## Computed values for crystals of space group Immm that contain selenium: volume per atom and formation energy

VASP calculations with r2SCAN gave the volume per atom and formation energy of the 7 crystals of space group Immm that contain selenium set out in the table. Do not count the mean atomic mass among the results. You can work it out from the formula.

```
crystal,mean atomic mass (u),volume per atom (Å³),formation energy (eV/atom)
Ge5Se4S,71.11,21.64,-0.14
CrGe2Se3,72.36,21.03,-0.30
Sn3Se2S,91.02,26.16,-0.40
Sn5Se4S,94.15,26.72,-0.40
GaIn2Se3,89.38,23.99,-0.49
Pb5Se4S,138.39,28.92,-0.68
Sr2PdSe3,86.43,27.25,-1.58
```

Now compare formation energy and volume per atom. Crystals with a higher formation energy mostly have a smaller volume per atom. This is a tendency, not a strict rule. Here is a case that breaks the rule. Sn5Se4S has a formation energy of -0.40 eV/atom, GaIn2Se3 one of -0.49 eV/atom. So the formation energy is higher for Sn5Se4S. Its volume per atom is 26.72 Å³, though, and that is larger than 23.99 Å³ for GaIn2Se3. Which crystal has the largest volume per atom? It is Pb5Se4S, at 28.92 Å³. The smallest belongs to CrGe2Se3, at 21.03 Å³. The values Ge5Se4S 21.64 Å³, Sn5Se4S 26.72 Å³, Pb5Se4S 28.92 Å³ form a clean series. Only one element changes, from group member to group member. The volume per atom goes up at every step.